This table holds calculated values of the gap between filled and empty levels and maximum atomic spin moment for 13 germanium vacancies. All calculations used PBE and were run in CP2K. The geometries used here come from an earlier relaxation with PBEsol.

```
crystal,crystal structure,defect,gap between filled and empty levels (eV),max. spin moment of an atom (μB)
TiGeO4,Cmmm,"Ge vacancy, cell of 23 atoms",0.276,1.05
Si2GeO6,C2,"Ge vacancy, cell of 35 atoms",0.335,0.91
Zn2GeO4,I-42d,"Ge vacancy, cell of 27 atoms",0.424,0.86
SiGe5N8,I-4,"Ge vacancy (site 2 of 2), cell of 27 atoms",0.153,0.79
ZrHfGe2O8,I-4,"Ge vacancy (site 2 of 2), cell of 23 atoms",0.434,0.79
Ge3N4,I-43d,"Ge vacancy, cell of 27 atoms",0.198,0.78
Ge2SiN4,I-42d,"Ge vacancy, cell of 27 atoms",0.000,0.76
Si2GeN4,I-42d,"Ge vacancy, cell of 27 atoms",0.000,0.70
MgGeO3,R32,"Ge vacancy, cell of 39 atoms",0.000,0.62
Zr3Ge3N8,R3,"Ge vacancy, cell of 27 atoms",0.205,0.55
Si3Ge3N8,Cc,"Ge vacancy (site 3 of 3), cell of 27 atoms",0.000,0.00
Si5Ge6Sn,P3m1,"Ge vacancy (site 5 of 6), cell of 35 atoms",0.000,0.00
Ge,P6_3/mmc,"Ge vacancy, +1.5% biaxial strain in the (0001) plane, cell of 35 atoms",0.000,0.00
```

In most cases, the crystal with the larger maximum atomic spin moment also has the larger gap between filled and empty levels. An example that does not fit is the Ge vacancy in TiGeO4, whose maximum atomic spin moment (1.05 μB) is larger than that of the Ge vacancy in ZrHfGe2O8 (0.79 μB), although its gap between filled and empty levels (0.276 eV) is smaller than that of the Ge vacancy in ZrHfGe2O8 (0.434 eV).